Listed below are 13 crystals of space group R-3m. For each, the mean nearest-neighbour distance, Debye temperature, elastic constant C44 and elastic constant C13 were calculated with PET-MAD-S 1.6, using UPET.

| crystal | mean nearest-neighbour distance (Å) | elastic Debye temperature (K) | C44 (GPa) | C13 (GPa) |
|---|---|---|---|---|
| TiSiN2 | 1.98 | 1044.2 | 214.45 | 69.2 |
| Hf2Nb2CN3 | 2.23 | 513.4 | 166.88 | 168.7 |
| Y2In5N7 | 2.35 | 497.7 | 83.00 | 86.5 |
| Hf2Ta3C5 | 2.25 | 490.4 | 200.85 | 166.6 |
| Mo2SiC | 2.26 | 440.9 | 123.08 | 247.4 |
| ZnGeTe2 | 2.90 | 247.4 | 31.82 | 31.7 |
| SrZrSb2 | 3.05 | 244.2 | 44.42 | 40.2 |
| PtSnO2 | 2.07 | 226.1 | 14.58 | 131.2 |
| Sr2AsBr | 3.14 | 224.3 | 19.61 | 17.2 |
| LiSn2As2 | 2.72 | 213.1 | 10.58 | 17.1 |
| CsLaTe2 | 3.40 | 160.0 | 17.48 | 15.6 |
| Ag2BrF | 2.60 | 158.8 | 11.15 | 43.4 |
| Hg2SeS | 2.81 | 151.5 | 13.43 | 50.3 |

- As a rule, a higher elastic constant C13 comes with a smaller mean nearest-neighbour distance. The trend is clear but not strict.
- Mo2SiC and TiSiN2 form an exception. The elastic constant C13 of Mo2SiC is 247.4 GPa, against 69.2 GPa for TiSiN2. The mean nearest-neighbour distance of Mo2SiC is 2.26 Å, which is larger than the 1.98 Å of TiSiN2.
- CsLaTe2 has the largest mean nearest-neighbour distance, with 3.40 Å. TiSiN2 has the smallest, with 1.98 Å.